Computed with WC (SIESTA 5.4.2): mean nearest-neighbour distance and band gap for 11 crystals that contain barium.

| crystal | structure | mean nearest-neighbour distance (Å) | band gap (eV) |
|---|---|---|---|
| BaSnTeS | Pmm2 | 2.914 | 0.0 |
| BaCrTeS | Pmm2 | 2.671 | 0.0 |
| BaCaSi4 | P2/m | 2.630 | 0.0 |
| BaGaCuP2 | I-4m2 | 2.613 | 0.0 |
| BaCa3Cl4F4 | I4mm | 2.577 | 5.6 |
| Ba2BiSbCl2O4 | Amm2 | 2.463 | 2.9 |
| BaS3 | P-42_1m | 2.384 | 1.3 |
| BaHf2PbO6 | P4/mmm | 2.233 | 3.4 |
| BaSrTiSnO6 | F-43m | 2.147 | 2.9 |
| Ba2ZnB2O6 | R-3m | 1.708 | 3.7 |
| BaSnB2O6 | R-3 | 1.589 | 3.5 |

Averaged over the 3 crystals that contain sulfur, the band gap is 0.4 eV, against 2.8 eV for the rest. Crystals with a larger band gap mostly have a smaller mean nearest-neighbour distance. An exception: BaCa3Cl4F4 has a larger band gap than BaSrTiSnO6 (5.6 eV, 2.9 eV), and still its mean nearest-neighbour distance is larger (2.577 Å, 2.147 Å). The band gaps here are from WC, which typically gives values smaller than measured.